Calculated mean nearest-neighbour distance, electron affinity and minimum direct gap of films with (11-20) faces that contain nitrogen

The table covers 11 films with (11-20) faces that contain nitrogen. Its columns give the mean nearest-neighbour distance, electron affinity and minimum direct gap. Every value comes from a calculation with PBE in VASP 6.6.1.

| crystal | crystal structure | film | mean nearest-neighbour distance (Å) | electron affinity (eV) | minimum direct gap (eV) |
|---|---|---|---|---|---|
| AlN(11-20) | wurtzite | 6.3 Å | 1.828 | 3.064 | 2.8 |
| BN(11-20) | wurtzite | 3.8 Å | 1.462 | 4.029 | 2.7 |
| Al5Ga3B2N10(11-20) | – | 8 Å, B at the surface | 1.736 | 3.200 | 2.1 |
| GaAl3N4(11-20) | P3m1 | 4.7 Å | 1.843 | 3.659 | 1.7 |
| Al3GaPN3(11-20) | P3m1 | 4.9 Å | 1.914 | 3.727 | 1.7 |
| Al5B5As2N8(11-20) | – | 7 Å, As at the surface | 1.665 | 3.804 | 1.6 |
| Al2Ga2SbP2N(11-20) | – | 8 Å, N at the surface | 2.167 | 3.943 | 1.3 |
| Ga2AsN(11-20) | P3m1 | 5.4 Å | 2.058 | 4.555 | 0.9 |
| InAlN2(11-20) | P3m1 | 8.3 Å | 1.931 | 4.330 | 0.9 |
| InN(11-20) | – | 7 Å, In at the surface | 2.123 | 4.833 | 0.6 |
| AlGaPN(11-20) | P3m1 | 8.9 Å | 1.999 | 4.576 | 0.6 |

The minimum direct gap tends to fall as the electron affinity rises. It is mostly smaller where the electron affinity is larger. BN(11-20) and GaAl3N4(11-20) break the tendency. With 4.029 eV, the electron affinity of BN(11-20) is larger than the 3.659 eV of GaAl3N4(11-20). Its minimum direct gap, 2.7 eV, is larger than the 1.7 eV of GaAl3N4(11-20).